For 15 crystals that contain niobium I calculated the density, formation energy and mean nearest-neighbour distance with r2SCAN, using VASP, and collected the results below.

| crystal | structure | density (g/cm³) | formation energy (eV/atom) | mean nearest-neighbour distance (Å) |
|---|---|---|---|---|
| Nb3Sb | Pm-3n | 9.05 | −0.36 | 2.7169 |
| Li2NbSe2 | Fmm2 | 4.26 | −0.81 | 2.5472 |
| NbPtRu2 | Heusler | 13.41 | −0.03 | 2.7010 |
| Ba2HfNbO6 | P4/mmm | 7.55 | −3.44 | 2.2286 |
| NbAlSiC | R3m | 5.01 | −0.23 | 2.2474 |
| SrNb2SnO6 | P4/mmm | 6.14 | −2.59 | 2.1821 |
| TaNbN | Cm | 11.90 | −1.07 | 2.1516 |
| ZrNbIr2 | Amm2 | 13.61 | −0.77 | 2.6883 |
| TiTaNb2Re4 | P2/m | 15.16 | −0.28 | 2.7073 |
| Nb2Re | Fmmm | 12.31 | −0.18 | 2.7207 |
| Nb2VPO10 | Pm | 3.72 | −2.45 | 1.7488 |
| NbBiTe4 | Imma | 6.49 | −0.30 | 2.8619 |
| TiNbMoSi6 | P2 | 5.36 | −0.50 | 2.5338 |
| Ta5NbC6 | P-3m1 | 13.26 | −0.72 | 2.2305 |
| TaNbMo6 | P4/mmm | 10.90 | −0.11 | 2.7592 |

Of all the crystals here, Ba2HfNbO6 has the lowest formation energy, −3.44 eV/atom, and NbPtRu2 the highest, −0.03 eV/atom. Crystals with a higher formation energy mostly have a larger mean nearest-neighbour distance as well, though not in every case.

NbPtRu2 and NbBiTe4 go against this. NbPtRu2 has the higher formation energy of the two (−0.03 eV/atom against −0.30 eV/atom), yet its mean nearest-neighbour distance is smaller: 2.7010 Å against 2.8619 Å. For the 3 crystals that contain oxygen, the formation energy averages −2.83 eV/atom. The others average −0.45 eV/atom.